For 8 crystals that contain vanadium, we calculated the density of states near the Fermi level and maximum atomic spin moment with r2SCAN, using VASP. The results are collected in the table below. The geometries were taken from a preceding relaxation with rev-vdW-DF2. The mean atomic mass is given for reference and follows from the formula, not from the calculations.

| crystal | mean atomic mass (u) | DOS within 0.2 eV of the Fermi level (states/eV per atom) | max. spin moment of an atom (μB) |
|---|---|---|---|
| HfVTe2S2 (P2/m) | 91.5 | 0.419 | 1.5 |
| VMoP2I2 (P-6m2) | 77.1 | 0.417 | 1.7 |
| VReTe2Se2 (P-6m2) | 108.4 | 0.408 | 1.1 |
| VMnBr2N2 (P-6m2) | 49.0 | 0.354 | 4.4 |
| ZrVSe2S2 (P-3m1) | 60.7 | 0.299 | 1.4 |
| VSnSe2S2 (P-3m1) | 65.3 | 0.287 | 1.4 |
| VWTe2S2 (P-6m2) | 92.4 | 0.269 | 1.0 |
| VMoTeSe3 (P3m1) | 85.2 | 0.157 | 1.2 |

Of all entries, VMnBr2N2 shows the largest maximum atomic spin moment and VWTe2S2 the smallest, at 4.4 μB and 1.0 μB respectively. Crystals with a larger maximum atomic spin moment tend to have a lower mean atomic mass, although the trend is not strict. VMoP2I2 runs against this trend. Its maximum atomic spin moment is larger than that of ZrVSe2S2 (1.7 μB against 1.4 μB), yet its mean atomic mass is higher (77.1 u against 60.7 u). Taking only the 4 crystals that contain tellurium, the mean maximum atomic spin moment comes to 1.2 μB. Over all other entries it is 2.2 μB.